## Formation energy, volume per atom and density of crystals that contain gallium

For 11 crystals that contain gallium, the table gives the formation energy, volume per atom and density, as calculated with PET-OMAD-S+D3(BJ) in UPET 0.3.1. The column of mean atomic mass is derived from the formula alone.

| crystal | structure | formation energy (eV/atom) | volume per atom (Å³) | density (g/cm³) | mean atomic mass (u) |
|---|---|---|---|---|---|
| Sc2Al3GaN6 | P3m1 | -1.4852 | 9.23 | 4.869 | 27.1 |
| GaB5N6 | P-62m | -1.0416 | 9.36 | 3.073 | 17.3 |
| ScGaN2 | Pmn2_1 | -1.2313 | 12.31 | 4.814 | 35.7 |
| ScGaN2 | P3m1 | -1.1976 | 12.51 | 4.736 | 35.7 |
| AlGa3B4P4N4 | P-6m2 | -0.1711 | 13.96 | 3.415 | 28.7 |
| AlGa3B4As4N4 | P-6m2 | 0.1003 | 15.01 | 4.390 | 39.7 |
| Ga2InP3 | P3m1 | -0.2726 | 21.23 | 4.525 | 57.9 |
| ScGaP2 | P3m1 | -0.5695 | 22.02 | 3.329 | 44.2 |
| Al2Ga3InAs6 | P31m | -0.2645 | 22.91 | 4.999 | 69.0 |
| GaIn2As3 | Imm2 | -0.1646 | 25.48 | 5.692 | 87.4 |
| Ga4InSb5 | R3m | -0.0398 | 28.63 | 5.815 | 100.3 |

Formation energy: maximum 0.1003 eV/atom (AlGa3B4As4N4), minimum -1.4852 eV/atom (Sc2Al3GaN6). Formation energy and volume per atom mostly rise together: a higher formation energy usually means a larger volume per atom. This does not hold for AlGa3B4P4N4 and ScGaP2. The formation energy of AlGa3B4P4N4, -0.1711 eV/atom, exceeds the -0.5695 eV/atom of ScGaP2, but the volume per atom of AlGa3B4P4N4 is smaller: 13.96 Å³ against 22.02 Å³. Average formation energy of the 4 crystals that contain scandium: -1.1209 eV/atom. Of the others: -0.2648 eV/atom.